Computed maximum gap near the Fermi level and maximum atomic spin moment for a set of point defects in crystals that contain oxygen

The table below collects the calculated maximum gap near the Fermi level and maximum atomic spin moment of 19 point defects in crystals that contain oxygen, obtained with r2SCAN+rVV10 in VASP 6.6.1.

| crystal | crystal structure | defect | max. gap near the Fermi level (eV) | max. spin moment of an atom (μB) |
|---|---|---|---|---|
| MgO | rock salt | Mg vacancy, cell of 31 atoms | 5.771 | 0.180 |
| SrZrO3 | Pnma | 25% Na | 4.261 | 0.133 |
| LaLuO3 | Pnma | 8.33% Cl | 3.922 | 0.203 |
| MgH2O2 | P-3m1 | H vacancy, cell of 44 atoms | 3.810 | 0.701 |
| Al3GaO6 | R3 | Ge-doped, cell of 40 atoms | 3.742 | 0.369 |
| CdH2O2 | P-3m1 | Cd vacancy, cell of 29 atoms | 2.194 | 0.261 |
| La2SiO5 | P2_1/c | Sb-doped, cell of 32 atoms | 2.076 | 0.245 |
| NiH2O2 | P-3m1 | O vacancy, cell of 44 atoms | 1.979 | 1.694 |
| CaSb2O6 | P-31m | 16.7% N | 1.819 | 0.617 |
| Sc2Ti2O7 | C2/m | 25% Pb | 1.779 | 0.231 |
| SrBi2O4 | C2/m | Cd-doped, cell of 28 atoms | 1.661 | 0.492 |
| PbO | Pbcm | Ag-doped, cell of 32 atoms | 1.630 | 0.340 |
| CrO3 | Ama2 | 4.17% N | 1.611 | 0.631 |
| CuSiO3 | Pmma | Ag-doped, cell of 40 atoms | 1.428 | 0.698 |
| BaO2 | I4/mmm | 10% Cl | 1.108 | 0.627 |
| CrClO | Pmmn | O vacancy, cell of 23 atoms | 0.918 | 2.952 |
| PdN2O6 | P2_1/c | Si-doped, cell of 36 atoms | 0.749 | 0.498 |
| MoO3 | Pnma | 12.5% Au | 0.683 | 0.767 |
| HgO | P3_221 | Co-doped, cell of 24 atoms | 0.369 | 2.604 |

A larger maximum atomic spin moment is, for the most part, accompanied by a smaller maximum gap near the Fermi level. Against this tendency, the H vacancy in MgH2O2 has a larger maximum atomic spin moment than Ag-doped PbO (0.701 μB against 0.340 μB) but a larger maximum gap near the Fermi level (3.810 eV against 1.630 eV). Similar in maximum atomic spin moment (0.701 μB and 0.698 μB), the crystals the H vacancy in MgH2O2 and Ag-doped CuSiO3 nonetheless differ markedly in maximum gap near the Fermi level, at 3.810 eV and 1.428 eV. At the top of the range in maximum gap near the Fermi level stands the Mg vacancy in MgO with 5.771 eV, while Co-doped HgO, with 0.369 eV, sits at the bottom.